# Crystals that contain zirconium: minimum direct gap and formation energy

I ran PBEsol calculations in Quantum ESPRESSO on 16 crystals that contain zirconium, and the table below collects their minimum direct gap and formation energy. The column for mean atomic mass is derived from each formula, not computed.

| crystal | structure | mean atomic mass (u) | minimum direct gap (eV) | formation energy (eV/atom) |
|---|---|---|---|---|
| Mg4Zr2SiGeN8 | P1 | 30.78 | 2.881 | −1.090 |
| CsRbZrI3Br3 | C2 | 103.33 | 1.857 | −1.628 |
| Ca3ZrTi2O9 | P4/mmm | 30.08 | 1.805 | −3.170 |
| ZrHf3O8 | P-4m2 | 62.89 | 4.373 | −3.600 |
| Zr3TiO8 | P-43m | 37.46 | 3.452 | −3.433 |
| ZrHf3O8 | P-42m | 62.89 | 4.542 | −3.600 |
| Ba2Zr2Ti3O12 | R-3 | 41.72 | 3.012 | −3.198 |
| BaCaZr2O6 | P4/mmm | 45.59 | 3.493 | −3.301 |
| ZrSi5N8 | I-4 | 24.55 | 3.329 | −1.114 |
| ZrTiO4 | Pmn2_1 | 33.85 | 3.408 | −3.199 |
| Zr3HfS8 | C2/c | 59.05 | 0.841 | −1.507 |
| ZrTi2Pb3O9 | Pm | 63.50 | 2.248 | −2.447 |
| Ca2ZrHfO6 | I4/m | 44.59 | 3.922 | −3.367 |
| Zr3SiO8 | Amm2 | 35.81 | 3.530 | −3.149 |
| SrZr2PbO6 | I-42m | 57.33 | 3.391 | −2.949 |
| Mg3Zr2O7 | I4/mmm | 30.61 | 1.313 | −2.585 |

On the whole, a higher formation energy mostly comes with a smaller minimum direct gap here. I note an exception in ZrSi5N8 and Ca3ZrTi2O9. The formation energy is −1.114 eV/atom for ZrSi5N8 and −3.170 eV/atom for Ca3ZrTi2O9, and the minimum direct gap is 3.329 eV and 1.805 eV, so the minimum direct gap of ZrSi5N8 is larger. The crystals that contain oxygen, 12 in number, average 3.207 eV in minimum direct gap, while the rest average 2.227 eV.